# Calculated density and lattice parameter a of crystals with the cubic perovskite structure

I've put the density and lattice parameter a of 9 crystals with the cubic perovskite structure into the table below. The figures come from SevenNet-l3i5 calculations run in SevenNet. The mean atomic mass follows from the formula alone and needs no calculation of this kind.

```
crystal	density (g/cm³)	a (Å)	mean atomic mass (u)
KCaCl3	1.95	5.41	37
CaCuH3	3.81	3.60	21
KNbO3	4.48	4.06	36
CaSnO3	5.11	4.07	41
SrSiO3	5.39	3.69	33
RbNbO3	5.46	4.10	45
LaScO3	5.68	4.08	46
SrGeO3	6.02	3.86	42
SrSnO3	6.08	4.11	51
```

Broadly, the higher the mean atomic mass, the higher the density, though the rule is not strict. KCaCl3 goes against this: its mean atomic mass is higher than that of SrSiO3 (37 u against 33 u), yet its density is lower (1.95 g/cm³ against 5.39 g/cm³).

KCaCl3 has heavier atoms than SrSiO3 and yet is less dense. That is entirely down to the space they occupy, a volume per atom of 31.6 Å³ against 10.1 Å³. The density increases consistently along SrSiO3 5.39 g/cm³, SrGeO3 6.02 g/cm³, SrSnO3 6.08 g/cm³, in which one element is exchanged for the one below it in the same group. Averaged over the 3 crystals that contain calcium, the density is 3.62 g/cm³. For the others it is 5.52 g/cm³.